The table below covers 8 crystals that contain tellurium. The density and formation energy in it were calculated with LDA, using SIESTA.

| crystal | density (g/cm³) | formation energy (eV/atom) |
|---|---|---|
| Mo2Te3Se (Pm) | 7.8 | -0.34 |
| Sn3TeS2 (I4/mmm) | 5.8 | -0.48 |
| Zr2TeSe (Amm2) | 7.6 | -1.17 |
| HfTiTe2Se2 (P2/m) | 7.3 | -1.03 |
| Ga4Te2SeS (P3m1) | 5.2 | -0.43 |
| NbPt2Te2Se4 (C2/m) | 8.5 | -0.30 |
| PtMoTe4 (P-6m2) | 9.1 | -0.07 |
| PdPtTe4 (P2_1/c) | 9.4 | -0.25 |

The density spans from 5.2 g/cm³ for Ga4Te2SeS up to 9.4 g/cm³ for PdPtTe4. A crystal with a higher formation energy here usually also has a higher density, though it isn't a strict rule.

If you compare Ga4Te2SeS with Zr2TeSe, it goes against the trend. Ga4Te2SeS has the higher formation energy (-0.43 eV/atom against -1.17 eV/atom), and still its density (5.2 g/cm³) is lower than that of Zr2TeSe (7.6 g/cm³). For the density, the 3 crystals that contain platinum give a mean of 9.0 g/cm³, and all the others a mean of 6.7 g/cm³.

One thing to keep in mind: LDA volumes usually run slightly small, which pushes the densities slightly high.